Maximum atomic spin moment and band gap of crystals that contain tin

Here are 13 crystals that contain tin with their maximum atomic spin moment and band gap. The values were calculated with PBE+U, using GPAW 26.7.0. Before these calculations, the structures were relaxed with PBE, which is a different method from the one used for the values here. Only the mean atomic mass is not a calculated value here. It is taken from the formula of each crystal.

```
crystal    structure  max. spin moment of an atom (μB)  mean atomic mass (u)  band gap (eV)
MnSnO3           R3c                              4.53                  44.3          0.000
MnCoSn2O6         R3                              4.52                  44.7          0.151
HfMn2SnO6         R3                              4.50                  50.3          2.181
TiMn2SnO6         R3                              4.49                  37.2          1.646
MnCu2SnO4      I-42m                              4.44                  45.6          0.000
MnCu2SnS4      I-42m                              4.39                  53.6          0.194
Mn3SnO         P-4m2                              4.30                  59.9          0.000
NbFeSn2O6     P4/mmm                              4.24                  48.2          0.360
LiFeSnO4       I-4m2                              4.09                  35.1          2.265
Mn3SnN         P-4m2                              3.86                  59.5          0.000
CoSnO3           R3c                              2.64                  45.1          0.465
CuSnF6           R-3                              0.80                  37.0          0.000
ZnCuSn2O6         R3                              0.59                  46.2          0.000
```

Of the crystals in the table, MnSnO3 has the largest maximum atomic spin moment (4.53 μB) and ZnCuSn2O6 the smallest maximum atomic spin moment (0.59 μB). Knowing the band gap of a crystal here tells you little about its maximum atomic spin moment. Averaged over the 8 crystals that contain manganese, the maximum atomic spin moment is 4.38 μB. For the remaining crystals the mean is 2.47 μB.